## Crystals of space group Fm-3m that contain calcium: density and lattice parameter a

Values: density and lattice parameter a of 7 crystals of space group Fm-3m that contain calcium, obtained from LDA calculations run in VASP. The column of mean atomic mass is taken from the formula alone.

| crystal | mean atomic mass (u) | density (g/cm³) | a (Å) |
|---|---|---|---|
| NaCa3 | 35.81 | 1.6 | 8.42 |
| Ca3Mg | 36.13 | 1.8 | 8.05 |
| CaMg3 | 28.25 | 1.9 | 7.27 |
| SrCa3 | 51.96 | 2.2 | 8.58 |
| CaPbF6 | 45.16 | 3.9 | 8.50 |
| CaZn3 | 59.05 | 5.9 | 6.44 |
| Ba2CaMoO6 | 50.67 | 5.9 | 8.28 |

The density does not follow the lattice parameter a in any clear way here. NaCa3 and CaPbF6 almost match in lattice parameter a (8.42 Å against 8.50 Å). Their densities, 1.6 g/cm³ and 3.9 g/cm³, do not.